Crystals of space group Pmm2: minimum optical phonon frequency, formation energy, maximum zone-centre phonon frequency without LO shift and mean nearest-neighbour distance

All values in the table were calculated with MACE-MPA-0 using MACE 0.3.16. They cover the minimum optical phonon frequency, formation energy, maximum zone-centre phonon frequency without LO shift and mean nearest-neighbour distance of 17 crystals of space group Pmm2.

| crystal | min. optical phonon at Γ (cm⁻¹) | formation energy (eV/atom) | max. phonon at Γ, no LO shift (cm⁻¹) | mean nearest-neighbour distance (Å) |
|---|---|---|---|---|
| Zn6B2C3O3 | −222.2 | −0.1138 | 1517.88 | 1.7818 |
| Mg2ScTaO6 | −169.8 | −2.8453 | 826.47 | 1.9293 |
| ScNbPb2O6 | −87.9 | −2.4032 | 708.00 | 2.0645 |
| ZrHfGe2O6 | −216.4 | −2.4318 | 699.48 | 2.0747 |
| ZrHfSn2O6 | −93.2 | −2.6000 | 660.49 | 2.1212 |
| HfTi2NbN4 | 83.7 | −1.5811 | 549.05 | 2.1478 |
| Ba2ScTaO6 | −91.1 | −3.2754 | 733.93 | 2.1784 |
| YAlIn2N4 | −327.8 | −0.4864 | 573.89 | 2.2277 |
| GaIn3As3N | 39.6 | −0.0704 | 379.51 | 2.4540 |
| Ni4BiAs3 | 40.7 | −0.1981 | 257.51 | 2.4642 |
| Co6NiPd | 95.5 | 0.0409 | 280.73 | 2.4706 |
| Ir8SiGe3 | −99.2 | −0.0669 | 352.92 | 2.4836 |
| MgZnPI | 62.5 | −0.5968 | 348.26 | 2.4947 |
| Mn2FeCu4Pt | 101.9 | −0.0111 | 238.37 | 2.6072 |
| CsAlTeS | 26.4 | −0.8295 | 340.31 | 2.6683 |
| Ti2PdPt | 73.8 | −0.7521 | 217.19 | 2.7386 |
| GaIn3Sb4 | 41.6 | −0.1257 | 191.16 | 2.7761 |

The highest maximum zone-centre phonon frequency without LO shift belongs to Zn6B2C3O3 and the lowest maximum zone-centre phonon frequency without LO shift to GaIn3Sb4. Where the maximum zone-centre phonon frequency without LO shift is higher, the mean nearest-neighbour distance is usually smaller. MgZnPI and Ni4BiAs3 do not follow this: MgZnPI has the higher maximum zone-centre phonon frequency without LO shift (348.26 cm⁻¹ against 257.51 cm⁻¹), but its mean nearest-neighbour distance is larger (2.4947 Å against 2.4642 Å). Ba2ScTaO6 and ZrHfGe2O6 also depart from the trend. The maximum zone-centre phonon frequency without LO shift of Ba2ScTaO6 is higher, 733.93 cm⁻¹ compared with 699.48 cm⁻¹, but its mean nearest-neighbour distance of 2.1784 Å is larger than the 2.0747 Å of ZrHfGe2O6.

A negative value in the phonon frequency column marks an imaginary mode, so the structure in question is not stable in this form.